Each row of the table is one of 13 films with (10-10) faces. The columns give the density of states near the Fermi level and surface energy from PBE calculations. FLEUR was used for all of them.

| crystal | crystal structure | film | DOS within 0.2 eV of the Fermi level (states/eV per atom) | surface energy (J/m²) |
|---|---|---|---|---|
| SiC(10-10) | NiAs type | 12.4 Å | 0.356 | 2.98 |
| NbC(10-10) | NiAs type | 10.8 Å | 0.500 | 2.50 |
| MoC(10-10) | NiAs type | 5.0 Å | 0.764 | 2.29 |
| TiWN2(10-10) | P-3m1 | 7.4 Å | 0.535 | 2.07 |
| CuPt(10-10) | R-3m | 5.5 Å | 0.863 | 1.78 |
| AlCo(10-10) | R-3m | 6.3 Å | 0.984 | 1.50 |
| AlNi(10-10) | R-3m | 8.7 Å | 0.582 | 1.41 |
| HfSi(10-10) | NiAs type | 12.9 Å | 0.266 | 1.34 |
| TiCuSb(10-10) | P6_3/mmc | 7.8 Å | 0.890 | 0.73 |
| In3Ag2(10-10) | P-3m1 | 12.4 Å | 0.482 | 0.55 |
| NiS(10-10) | NiAs type | 11.9 Å | 0.731 | 0.44 |
| PtTe2(10-10) | CdI2 type | 7.0 Å | 0.216 | 0.36 |
| In(10-10) | R-3m | 9.3 Å | 0.465 | 0.34 |

Compare the surface energy with the density of states near the Fermi level. No clear pattern connects the two in this table.